Computed surface energy and mean nearest-neighbour distance for a set of films with (10-10) faces

The following table contains calculated surface energy and mean nearest-neighbour distance for 15 films with (10-10) faces. All calculations used PET-OMAD-S and were run in UPET 0.3.1.

```
crystal,crystal structure,film,surface energy (J/m²),mean nearest-neighbour distance (Å)
K(10-10),P6_3/mmc,4.1 Å,0.1,4.54
CdTe(10-10),wurtzite,11.9 Å,0.2,2.77
ZnTe(10-10),wurtzite,3.8 Å,0.3,2.57
CdSn3Se4(10-10),R-3m,6.0 Å,0.4,2.67
InAs(10-10),wurtzite,14.9 Å,0.5,2.61
AuSn(10-10),NiAs type,15.0 Å,0.7,2.80
CuSn(10-10),NiAs type,7.1 Å,0.9,2.52
NiAgSn2(10-10),P-3m1,3.6 Å,0.9,2.56
ZnO(10-10),wurtzite,8.4 Å,1.0,1.90
AlCuO2(10-10),P6_3/mmc,12.3 Å,1.0,1.85
ScAl3In2N6(10-10),P31m,14.8 Å,1.5,1.93
Pd2Ge(10-10),P-62m,17.3 Å,1.5,2.50
CuRhO2(10-10),R-3m,5.3 Å,1.6,1.83
TiSiC2(10-10),P6_3mc,11.1 Å,1.7,1.88
TiN(10-10),NiAs type,10.1 Å,2.4,2.05
```

- On the whole, the mean nearest-neighbour distance tends to be smaller where the surface energy is higher.
- The trend does not hold for TiN(10-10) and AlCuO2(10-10). The surface energy is higher for TiN(10-10) (2.4 J/m²) than for AlCuO2(10-10) (1.0 J/m²), but the mean nearest-neighbour distance of TiN(10-10), 2.05 Å, is larger than the 1.85 Å of AlCuO2(10-10).
- AuSn(10-10) and ZnTe(10-10) also run counter to the trend: although the surface energy of AuSn(10-10) is higher (0.7 J/m² compared with 0.3 J/m²), its mean nearest-neighbour distance, at 2.80 Å, is larger than that of ZnTe(10-10), at 2.57 Å.
- The surface energy ranges from 0.1 J/m² for K(10-10) to 2.4 J/m² for TiN(10-10).